The following table holds results for 10 crystals of space group R-3m, namely their elastic constant C33 and shear modulus. These were computed with LDA in GPAW.

```
crystal  C33 (GPa)  shear modulus (GPa)
LiAlTe2      62.76                 31.1
KYS2         84.78                 33.2
RbYS2        92.22                 31.5
NaTlF4       92.44                 28.3
KLaO2        99.78                 41.1
Si3Sn       150.80                 46.9
InCuO2      376.50                 38.8
CuScO2      432.44                 48.0
GaCuO2      559.25                 65.0
AlCuO2      636.99                 86.9
```

The highest shear modulus in the table belongs to AlCuO2 (86.9 GPa), and the lowest to NaTlF4 (28.3 GPa). As a general tendency, the shear modulus and the elastic constant C33 rise together: crystals whose shear modulus is higher usually have a higher elastic constant C33.

This does not hold for KYS2 and NaTlF4. Although KYS2 has the higher shear modulus of the two (33.2 GPa against 28.3 GPa), its elastic constant C33 is lower, at 84.78 GPa against 92.44 GPa. Taken together, the 4 crystals in the table that contain copper have a mean shear modulus of 59.7 GPa. For the other crystals, the mean is 35.4 GPa.